Films with (111) faces: computed mean nearest-neighbour distance and surface energy

The table below gives the mean nearest-neighbour distance and surface energy of 8 films with (111) faces, all calculated with PET-OMAD-S in UPET.

```
crystal,crystal structure,film,mean nearest-neighbour distance (Å),surface energy (J/m²)
Rh2P(111),antifluorite,19.0 Å,2.36,1.935
Cs2SnI6(111),Fm-3m,20.0 Å,3.12,0.040
Ti3Au(111),Cu3Au type,11.6 Å,2.82,1.884
V(111),bcc,7.7 Å,2.37,2.776
Al(111),fcc,6.9 Å,2.83,0.947
LuIn3(111),Cu3Au type,5.2 Å,3.08,0.722
Al3Cu(111),Cu3Au type,9.0 Å,2.66,0.881
W(111),bcc,5.5 Å,2.55,3.669
```

The mean nearest-neighbour distance is largest for Cs2SnI6(111) (3.12 Å) and smallest for Rh2P(111) (2.36 Å). As a tendency, a larger mean nearest-neighbour distance goes with a lower surface energy. W(111) and Rh2P(111) go against this. The mean nearest-neighbour distance of W(111) is larger (2.55 Å against 2.36 Å), but its surface energy is higher (3.669 J/m² against 1.935 J/m²).